Crystals of four elements: effective electron mass, volume per atom and band gap

The effective electron mass, volume per atom and band gap given here for 7 crystals of four elements are results of PBE calculations carried out with the unnamed code. Measured band gaps are usually larger than those calculated with PBE. Compared with measurement, volumes are usually slightly overestimated by PBE, and densities slightly underestimated.

| crystal | structure | electron mass (mₑ) | volume per atom (Å³) | band gap (eV) |
|---|---|---|---|---|
| Sr4Zr3SnO12 | P4/m | 0.49 | 14.052 | 3.8 |
| Rb2SnBr3Cl3 | Fmm2 | 0.47 | 34.490 | 1.7 |
| ScBi3Se2O4 | Amm2 | 0.52 | 18.265 | 1.2 |
| Sc3BiSe2O4 | Amm2 | 0.77 | 16.206 | 0.9 |
| Cu3TeS3Cl | R3m | 0.37 | 20.615 | 0.7 |
| Cd6TeSeS4 | C222 | 0.08 | 28.165 | 0.7 |
| Sc2GeTe2S2 | I-4m2 | 0.48 | 24.818 | 0.4 |

A tendency is seen for the volume per atom to be smaller in crystals whose effective electron mass is larger. Rb2SnBr3Cl3 does not follow this tendency. Compared with Cu3TeS3Cl, it has the larger effective electron mass (0.47 mₑ against 0.37 mₑ), but the larger volume per atom (34.490 Å³ against 20.615 Å³). A mean effective electron mass of 0.31 mₑ is found for the 3 crystals that contain sulfur, compared with 0.56 mₑ for the rest.